For 6 crystals of the NiAs type that contain nitrogen, the lattice parameters a below were calculated with r2SCAN using GPAW. The mean atomic mass is not calculated but follows from the formula.

| crystal | mean atomic mass (u) | a (Å) |
|---|---|---|
| NbN | 53.46 | 2.966 |
| AlN | 20.49 | 2.838 |
| VN | 32.47 | 2.753 |
| HfN | 96.25 | 3.153 |
| TaN | 97.48 | 2.950 |
| MoN | 54.98 | 2.850 |

HfN has the largest lattice parameter a in the table (3.153 Å), VN the smallest lattice parameter a (2.753 Å). Lattice parameter a and mean atomic mass tend to rise together: a larger lattice parameter a mostly means a higher mean atomic mass.

NbN is an exception: its lattice parameter a is larger than that of TaN (2.966 Å against 2.950 Å), yet its mean atomic mass is lower (53.46 u against 97.48 u). With almost equal lattice parameter a, 2.838 Å for AlN and 2.850 Å for MoN, the two differ clearly in mean atomic mass: 20.49 u against 54.98 u. The lattice parameter a does not follow the group in one direction (VN 2.753 Å, NbN 2.966 Å, TaN 2.950 Å).